The following table gathers calculated mean nearest-neighbour distance and band gap for 9 crystals of space group Pn-3m. The calculations were performed in GPAW at the r2SCAN level.

```json
[
  {"crystal": "Zn3Sb2", "mean nearest-neighbour distance (Å)": 2.714, "band gap (eV)": 0.000},
  {"crystal": "Ag2S", "mean nearest-neighbour distance (Å)": 2.336, "band gap (eV)": 1.899},
  {"crystal": "Hg2S", "mean nearest-neighbour distance (Å)": 2.625, "band gap (eV)": 0.000},
  {"crystal": "Na2Se", "mean nearest-neighbour distance (Å)": 2.707, "band gap (eV)": 1.853},
  {"crystal": "Mg3P2", "mean nearest-neighbour distance (Å)": 2.595, "band gap (eV)": 1.399},
  {"crystal": "Mg3As2", "mean nearest-neighbour distance (Å)": 2.670, "band gap (eV)": 1.238},
  {"crystal": "Mg3Sb2", "mean nearest-neighbour distance (Å)": 2.864, "band gap (eV)": 0.824},
  {"crystal": "Hg3P2", "mean nearest-neighbour distance (Å)": 2.734, "band gap (eV)": 0.000},
  {"crystal": "Li2Se", "mean nearest-neighbour distance (Å)": 2.387, "band gap (eV)": 3.017}
]
```

Taken as a whole, the table shows the band gap decreasing as the mean nearest-neighbour distance increases, albeit not in every case. Compare Na2Se with Hg2S: the mean nearest-neighbour distance is larger for Na2Se (2.707 Å, against 2.625 Å), whereas the band gap is larger (1.853 eV, against 0.000 eV). Another case of this kind concerns Mg3Sb2 and Zn3Sb2. Although the mean nearest-neighbour distance of Mg3Sb2 is larger (2.864 Å, as opposed to 2.714 Å for Zn3Sb2), its band gap is larger, namely 0.824 eV against 0.000 eV. Consider Zn3Sb2 and Na2Se. Their mean nearest-neighbour distances are nearly equal, 2.714 Å against 2.707 Å, whereas their band gaps, 0.000 eV against 1.853 eV, are not. In the series Mg3P2 1.399 eV, Mg3As2 1.238 eV, Mg3Sb2 0.824 eV, only one element changes, moving down a group of the periodic table, and the band gap falls at each step.